Listed: 11 point defects in crystals that contain selenium, with their gap between filled and empty levels and defect formation energy from PBE+D3(BJ) calculations in GPAW.

| crystal | crystal structure | defect | gap between filled and empty levels (eV) | defect formation energy (eV) |
|---|---|---|---|---|
| W4Se3S5 | P3m1 | Se vacancy (site 3 of 3), cell of 35 atoms | 0.769 | 2.7 |
| MoTeSe | P-6m2 | Te interstitial, cell of 25 atoms | 0.000 | 3.7 |
| Ga4Te2SeS | P3m1 | Se-on-Te antisite (site 3 of 4), cell of 48 atoms | 0.028 | −0.6 |
| Sb2TeSe2 | R3m | Sb interstitial, cell of 36 atoms | 0.000 | 2.5 |
| SnSeS | P3m1 | S vacancy, cell of 26 atoms | 0.304 | 1.9 |
| WMoTeSe3 | P3m1 | W vacancy (next to 6 Se), cell of 35 atoms | 0.000 | 4.8 |
| Mo2TeSe2S | P3m1 | Se-on-Te antisite, cell of 24 atoms | 0.421 | −0.8 |
| ZrSn3Se5S3 | Pm | Zr interstitial, cell of 25 atoms | 0.000 | −2.8 |
| Sn4SeS7 | Pm | Se-on-S antisite (site 7 of 7), cell of 24 atoms | 0.807 | 0.3 |
| WSeS | R3m | S vacancy, cell of 35 atoms | 0.624 | 3.6 |
| ZrHf3Se3S5 | Cm | Hf vacancy (next to 4 S and 2 Se), cell of 23 atoms | 0.643 | 6.5 |

No clear link between defect formation energy and gap between filled and empty levels is visible here. The highest defect formation energy belongs to the Hf vacancy in ZrHf3Se3S5, at 6.5 eV. The lowest belongs to the Zr interstitial in ZrSn3Se5S3, at −2.8 eV. Defect energies are given for neutral defects, with atoms exchanged with the pure elements.